This table lists the maximum gap near the Fermi level and substitution energy of 11 point defects in crystals that contain silicon, which I calculated with r2SCAN in VASP.

| crystal | crystal structure | defect | max. gap near the Fermi level (eV) | substitution energy (eV) |
|---|---|---|---|---|
| ZnSiAs2 | I-42d | Cd-doped, cell of 32 atoms | 1.40 | 0.5 |
| SiGe | wurtzite | Sb-doped, cell of 36 atoms | 0.62 | 1.2 |
| HfSiO4 | I4_1/amd | Pd-doped, cell of 48 atoms | 3.97 | 13.4 |
| TiSi4C5 | R3m | P-doped, cell of 40 atoms | 1.67 | 1.1 |
| Si5Sn | P3m1 | As-doped, cell of 24 atoms | 0.47 | −0.1 |
| Cu2SiS3 | Cc | In-doped, cell of 36 atoms | 1.50 | 0.3 |
| SiO2 | C2/c | Al-doped, cell of 24 atoms | 6.14 | 2.5 |
| Si3Ge3N8 | Imm2 | C-doped, cell of 28 atoms | 1.71 | 3.8 |
| SiC | wurtzite | Cl-doped, cell of 36 atoms | 1.97 | 7.5 |
| MgSiN2 | R-3m | Zn-doped, cell of 28 atoms | 4.68 | 2.4 |
| MgCu2SiSe4 | Pmn2_1 | Cl-doped, cell of 32 atoms | 0.69 | 0.7 |

On the whole, a larger maximum gap near the Fermi level goes with a higher substitution energy in this table. This does not hold for In-doped Cu2SiS3 and Sb-doped SiGe: In-doped Cu2SiS3 has the larger maximum gap near the Fermi level of the two, 1.50 eV against 0.62 eV, and still the lower substitution energy, 0.3 eV against 1.2 eV.

For the defects, the charge is zero and the reference for exchanged atoms is the pure elements.